Listed here are the maximum zone-centre phonon frequency without LO shift and volume per atom of 20 crystals of four elements. All values were obtained from SevenNet-l3i5+D3(BJ) calculations run in SevenNet.

```
crystal      structure  max. phonon at Γ, no LO shift (cm⁻¹)  volume per atom (Å³)
In4Te2SeS         P3m1                                231.40                 31.94
Cd3HgTe2Se2       P3m1                                182.31                 31.83
In8Te3Se3S2         Pm                                257.63                 31.12
K2CdI2F2        P4/mmm                                278.78                 30.15
Bi2TeSeS           R3m                                201.38                 28.77
Rb2CaH2Cl2      P4/mmm                                979.24                 28.75
K2CdCl2F2       P4/mmm                                386.44                 25.49
In7As3P3N         Imm2                                384.07                 24.92
ZnAg2SnS4        I-42m                                324.20                 22.65
Hf2PS2Cl            Pm                                342.70                 22.04
RbNaI2O8          R-3m                                838.09                 17.48
Ba7CaPb8O24      Pm-3m                                602.70                 16.06
AgSO3F            C2/m                               1197.44                 14.60
Ba3HfTi2O9        Amm2                                693.56                 13.75
La2YAlO6        P4/mmm                                839.55                 13.38
KLiTa2O6            R3                                926.04                 12.39
KLaTi2O6          Amm2                                740.20                 11.98
Y2Sc3AlN6           Cm                                677.74                 11.94
NaCdBO3           C2/c                               1195.30                 11.87
ScGaCu2O4         C2/m                                684.56                 11.85
```

Where a crystal has a higher maximum zone-centre phonon frequency without LO shift than another, its volume per atom is in most cases smaller. A counterexample is given by Rb2CaH2Cl2 and Y2Sc3AlN6. Although Rb2CaH2Cl2 has the higher maximum zone-centre phonon frequency without LO shift (979.24 cm⁻¹ against 677.74 cm⁻¹), a larger volume per atom is obtained for it (28.75 Å³ against 11.94 Å³). The same is seen when AgSO3F is compared with ScGaCu2O4. Although the maximum zone-centre phonon frequency without LO shift of AgSO3F is higher (1197.44 cm⁻¹ vs. 684.56 cm⁻¹), the volume per atom of AgSO3F is larger, at 14.60 Å³ compared with 11.85 Å³ for ScGaCu2O4. Of the crystals listed, 4 contain selenium. Their mean maximum zone-centre phonon frequency without LO shift is 218.18 cm⁻¹, against 693.16 cm⁻¹ for the remainder. The lowest maximum zone-centre phonon frequency without LO shift is obtained for Cd3HgTe2Se2 (182.31 cm⁻¹) and the highest maximum zone-centre phonon frequency without LO shift for AgSO3F (1197.44 cm⁻¹).